Crystals of space group I-42m: minimum direct gaps

I calculated the minimum direct gaps of 9 crystals of space group I-42m with BLYP. The program used was VASP 6.6.1. The results are collected in the table. These calculations start from structures that had already been relaxed with r2SCAN. The mean atomic mass is not a calculated result. It follows directly from the chemical formula.

```
crystal,minimum direct gap (eV),mean atomic mass (u)
LaYAl2O6,3.8,38
LaAl2BiO6,2.7,50
LaScAl2O6,3.1,33
BaNa2SiTe4,1.1,90
BaNa2SiSe4,2.3,66
NbCu3Se4,0.4,75
HfZnAu2S4,1.2,96
TaCu3Se4,0.6,86
ZnAu2SiS4,0.4,77
```

Crystals with a higher mean atomic mass tend to have a smaller minimum direct gap. This is a general trend and not a strict rule. One exception can be seen when HfZnAu2S4 is compared with NbCu3Se4. HfZnAu2S4 has the higher mean atomic mass, 96 u against 75 u. But its minimum direct gap is larger, 1.2 eV against 0.4 eV. BaNa2SiTe4 and ZnAu2SiS4 are another exception. BaNa2SiTe4 has the higher mean atomic mass, with 90 u against 77 u. Still, its minimum direct gap of 1.1 eV is larger than the 0.4 eV of ZnAu2SiS4. Of the crystals in the table, 3 contain lanthanum. Their mean minimum direct gap is 3.2 eV. The mean minimum direct gap of all others is 1.0 eV.